Crystals of three elements: computed density of states near the Fermi level, density and volume per atom

The following density of states near the Fermi level, density and volume per atom of 11 crystals of three elements were calculated with VASP at the r2SCAN-L level.

```
crystal          structure  DOS within 0.2 eV of the Fermi level (states/eV per atom)  density (g/cm³)  volume per atom (Å³)
SrSnS3    cubic perovskite                                                        0.4             4.01                25.029
CaCu2Sn2              C2/m                                                        0.4             6.30                21.320
AlWS4                 Cmmm                                                        0.6             4.95                18.973
Sc3AlCu2            P4/mmm                                                        0.6             4.50                17.751
Ta2VMo3             P4/mmm                                                        0.8            12.07                16.070
Ti2SiGe               Cmmm                                                        0.6             5.32                15.319
Y3TiN4                Cmmm                                                        0.2             5.86                13.137
LuWO4                 Cmmm                                                        0.4             9.22                12.695
Lu2CuO4             I4/mmm                                                        0.1             9.55                11.858
TaCrN               P4/nmm                                                        0.4            12.30                11.110
CoNiO2                R-3m                                                        0.3             6.50                 9.558
```

As a rule, though not strictly, the density falls as the volume per atom rises in this table. The tendency does not hold for Ta2VMo3 and CoNiO2. With a larger volume per atom (16.070 Å³ against 9.558 Å³), Ta2VMo3 still has a higher density (12.07 g/cm³ against 6.50 g/cm³). Ta2VMo3 is denser than CoNiO2 although it has the larger volume per atom. Its atoms are heavier on average, 116.78 u against 37.41 u, and since density is mean atomic mass divided by volume per atom, this accounts for the difference. Averaged over the 3 crystals that contain oxygen, the volume per atom is 11.370 Å³, compared with 17.339 Å³ for the rest. The volume per atom ranges from 9.558 Å³ for CoNiO2 to 25.029 Å³ for SrSnS3.